### Screening crystals of space group Pmmm that contain fluorine by band gap and lattice parameter a

For each of 8 crystals of space group Pmmm that contain fluorine, we calculated the band gap and lattice parameter a with PBE, using VASP 6.6.1.

\begin{tabular}{lrr}
\hline
crystal & band gap (eV) & a (Å) \\
\hline
HfGe3F10 & 2.710 & 3.684 \\
Sr3HfF10 & 5.159 & 3.819 \\
HfPb3F10 & 3.216 & 3.822 \\
ZrMoO4F2 & 0.000 & 3.908 \\
Ba3HfF10 & 5.204 & 3.969 \\
Zr2Pb2N3F3 & 0.000 & 4.136 \\
CsKNaScF6 & 4.729 & 4.309 \\
CsPbIF2 & 2.940 & 4.357 \\
\hline
\end{tabular}

Knowing the lattice parameter a of a crystal in this set tells us little about its band gap. Of all the crystals in the table, CsPbIF2 has the largest lattice parameter a (4.357 Å) and HfGe3F10 has the smallest lattice parameter a (3.684 Å).